### Work function and density of states near the Fermi level of films that contain tellurium

Here you find 14 films that contain tellurium with their work function and density of states near the Fermi level, all calculated with PBEsol using SIESTA.

<table>
<tr><th>crystal</th><th>crystal structure</th><th>film</th><th>work function (eV)</th><th>DOS within 0.2 eV of the Fermi level (states/eV per atom)</th></tr>
<tr><td>Te5S2(0001)</td><td>–</td><td>14 Å, S at the surface</td><td>5.392</td><td>0.378</td></tr>
<tr><td>ZnCuTe2(11-20)</td><td>P3m1</td><td>4.1 Å</td><td>5.220</td><td>0.570</td></tr>
<tr><td>SbTe2I(001)</td><td>Pmma</td><td>5.7 Å</td><td>5.118</td><td>0.346</td></tr>
<tr><td>Mn2TeSe(11-20)</td><td>R3m</td><td>6.3 Å</td><td>4.937</td><td>0.573</td></tr>
<tr><td>V2Te2S(11-20)</td><td>P-6m2</td><td>7.5 Å</td><td>4.912</td><td>0.515</td></tr>
<tr><td>YInBiTe3(10-10)</td><td>–</td><td>8 Å, Y at the surface</td><td>4.847</td><td>0.329</td></tr>
<tr><td>In2Te3(11-20)</td><td>R-3m</td><td>6.4 Å</td><td>4.776</td><td>0.346</td></tr>
<tr><td>MnNiTe2(10-10)</td><td>P-3m1</td><td>13.9 Å</td><td>4.594</td><td>0.521</td></tr>
<tr><td>NiTe2(11-20)</td><td>CdI2 type</td><td>9.6 Å</td><td>4.548</td><td>0.580</td></tr>
<tr><td>ZnSnTeC(11-20)</td><td>R3m</td><td>5.7 Å</td><td>4.431</td><td>0.356</td></tr>
<tr><td>NiTeSe(11-20)</td><td>P3m1</td><td>3.7 Å</td><td>4.410</td><td>0.431</td></tr>
<tr><td>ScInTe2(10-10)</td><td>–</td><td>11 Å, In at the surface</td><td>3.614</td><td>0.342</td></tr>
<tr><td>Sc9In7Tl2Te18(10-10)</td><td>–</td><td>11 Å, Tl at the surface</td><td>3.502</td><td>0.346</td></tr>
<tr><td>LaY2Te3(001)</td><td>–</td><td>10 Å, Y at the surface</td><td>2.960</td><td>0.540</td></tr>
</table>

Sorting the table by density of states near the Fermi level does not bring the work function values into any recognizable order.